**Results for crystals of space group Pbca: volume per atom and band gap**

The table below lists the volume per atom and band gap of 9 crystals of space group Pbca, which I calculated with PBE in VASP 6.6.1. The mean atomic mass was not a result of the calculations but followed from the formula.

```json
[
  {"crystal": "CdSb", "volume per atom (Å³)": 30.3, "band gap (eV)": 0.00, "mean atomic mass (u)": 117.09},
  {"crystal": "ZnBi", "volume per atom (Å³)": 28.1, "band gap (eV)": 0.00, "mean atomic mass (u)": 137.18},
  {"crystal": "AuSn2", "volume per atom (Å³)": 25.5, "band gap (eV)": 0.00, "mean atomic mass (u)": 144.80},
  {"crystal": "ZnAs", "volume per atom (Å³)": 20.1, "band gap (eV)": 0.33, "mean atomic mass (u)": 70.15},
  {"crystal": "In2O3", "volume per atom (Å³)": 13.1, "band gap (eV)": 0.86, "mean atomic mass (u)": 55.53},
  {"crystal": "SnO2", "volume per atom (Å³)": 13.2, "band gap (eV)": 0.93, "mean atomic mass (u)": 50.24},
  {"crystal": "WO3", "volume per atom (Å³)": 14.3, "band gap (eV)": 1.29, "mean atomic mass (u)": 57.96},
  {"crystal": "TiO2", "volume per atom (Å³)": 11.0, "band gap (eV)": 2.34, "mean atomic mass (u)": 26.62},
  {"crystal": "ZrO2", "volume per atom (Å³)": 13.6, "band gap (eV)": 3.77, "mean atomic mass (u)": 41.07}
]
```

The smallest volume per atom belonged to TiO2 (11.0 Å³) and the largest volume per atom to CdSb (30.3 Å³). Crystals with a larger volume per atom mostly had a higher mean atomic mass as well. CdSb and AuSn2 did not fit this. The volume per atom of CdSb was larger (30.3 Å³ against 25.5 Å³), but its mean atomic mass was lower, 117.09 u against 144.80 u. The comparison of ZrO2 with In2O3 was one more case that did not follow the trend. The volume per atom was larger for ZrO2, at 13.6 Å³ compared with 13.1 Å³ for In2O3, yet the mean atomic mass of ZrO2 was lower, at 41.07 u compared with 55.53 u.